## Data set: change in volume per atom and maximum gap near the Fermi level of point defects in crystals that contain lead

This table lists the change in volume per atom and maximum gap near the Fermi level of 12 point defects in crystals that contain lead. We calculate all values with PBE in Quantum ESPRESSO.

```
crystal      crystal structure                      defect  change in volume (%)  max. gap near the Fermi level (eV)
Zn2Pb4Te5Se                 Pm                       10% P                -3.395                               0.227
Pb6Te5Se                  C2/m   P-doped, cell of 24 atoms                -2.995                               0.547
Pb3TeSe2                  C2/m  Na-doped, cell of 30 atoms                -1.527                               0.655
PbTe                 rock salt  Sb-doped, cell of 32 atoms                -0.671                               0.618
Pb8Te7Se                  C2/m                    6.25% Sb                -0.590                               0.499
CaTi2PbO6                 P4mm  In-doped, cell of 40 atoms                -0.148                               1.004
Ba2ZrPbO6               P4/mmm   N-doped, cell of 40 atoms                 0.546                               0.671
La2TiPbO6                  R-3  Sb-doped, cell of 40 atoms                 1.399                               2.046
Ba2PbO4                 I4/mmm                        5% F                 1.616                               1.064
BaZr2PbO6                 Pmm2                     16.7% F                 1.765                               1.951
Li2MgPbP2O8                P-3                     12.5% N                 2.214                               2.857
Ca3PbF8                   Cmmm  Cl-doped, cell of 24 atoms                 6.765                               4.940
```

As a rule, though not without exceptions, the maximum gap near the Fermi level is larger where the change in volume per atom is larger. The tendency does not hold for Pb8Te7Se with 6.25% Sb and Na-doped Pb3TeSe2. Although Pb8Te7Se with 6.25% Sb has a larger change in volume per atom (-0.590 %, against -1.527 % for Na-doped Pb3TeSe2), its maximum gap near the Fermi level of 0.499 eV is smaller than the 0.655 eV of Na-doped Pb3TeSe2.